### Crystals of three elements: calculated mean nearest-neighbour distance, density and density of states near the Fermi level

We calculated the mean nearest-neighbour distance, density and density of states near the Fermi level of 11 crystals of three elements with vdW-DF2 in SIESTA. The results are collected in the table.

```
crystal         mean nearest-neighbour distance (Å)  density (g/cm³)  DOS within 0.2 eV of the Fermi level (states/eV per atom)
CaLiY6 (P-6m2)                               3.5647            3.661                                                        2.1
LiY6In (P-6m2)                               3.4445            4.446                                                        1.6
MgNi3B (Pm-3m)                               2.1373            5.701                                                        0.8
TiIrO4 (I-4m2)                               2.0135            6.507                                                        0.6
Ti3VB4 (Pm)                                  2.0884            4.602                                                        0.5
TaWN2 (Pmm2)                                 2.2599           14.431                                                        0.4
Ti2CN (R-3m)                                 2.1864            4.804                                                        0.4
TiTaC2 (R-3m)                                2.2382            9.244                                                        0.3
ZrTaC2 (R-3m)                                2.3161            9.650                                                        0.3
HfTaC2 (R-3m)                                2.3072           12.781                                                        0.3
Hf2CN (R-3m)                                 2.3310           12.408                                                        0.2
```

- The highest density of states near the Fermi level belongs to CaLiY6 (2.1 states/eV per atom). The lowest belongs to Hf2CN (0.2 states/eV per atom).
- In general, the density of states near the Fermi level is lower where the density is higher.
- TaWN2 and TiTaC2 run against this tendency. The density is 14.431 g/cm³ for TaWN2 and 9.244 g/cm³ for TiTaC2, but the density of states near the Fermi level of TaWN2, 0.4 states/eV per atom, is higher than that of TiTaC2, 0.3 states/eV per atom.
- Crystals that contain carbon, 5 in this table, reach a mean density of states near the Fermi level of 0.3 states/eV per atom. The remaining crystals have a mean of 1.0 states/eV per atom.